### Crystals that contain mercury compared by minimum direct gap, density and mean nearest-neighbour distance

Below you will find 9 crystals that contain mercury, each with its minimum direct gap, density and mean nearest-neighbour distance. These numbers were calculated, not measured: the method is PBEsol, and the program is GPAW.

<table>
<tr><th>crystal</th><th>structure</th><th>minimum direct gap (eV)</th><th>density (g/cm³)</th><th>mean nearest-neighbour distance (Å)</th></tr>
<tr><td>Cd3HgSe2S2</td><td>P3m1</td><td>0.23</td><td>5.947</td><td>2.56</td></tr>
<tr><td>Hg2PbSeS2</td><td>I-4m2</td><td>0.50</td><td>7.027</td><td>2.63</td></tr>
<tr><td>ZrCuAgHgS4</td><td>I-4</td><td>0.73</td><td>5.521</td><td>2.36</td></tr>
<tr><td>BeHgS2</td><td>P3m1</td><td>0.78</td><td>5.891</td><td>2.20</td></tr>
<tr><td>CdHgPBr</td><td>Pmm2</td><td>1.07</td><td>6.049</td><td>2.53</td></tr>
<tr><td>HgP2</td><td>P4_32_12</td><td>1.19</td><td>6.383</td><td>2.29</td></tr>
<tr><td>HgAl2Se4</td><td>I-4</td><td>1.50</td><td>5.338</td><td>2.44</td></tr>
<tr><td>CsHgBr3</td><td>P6_3mc</td><td>1.67</td><td>5.510</td><td>3.02</td></tr>
<tr><td>Cd2HgF6</td><td>P-3m1</td><td>1.93</td><td>7.439</td><td>2.33</td></tr>
</table>

The mean nearest-neighbour distance does not follow the minimum direct gap in any clear way for these crystals.

These results don't tell us which crystals can be made in practice. Some of the crystals here exist only on paper.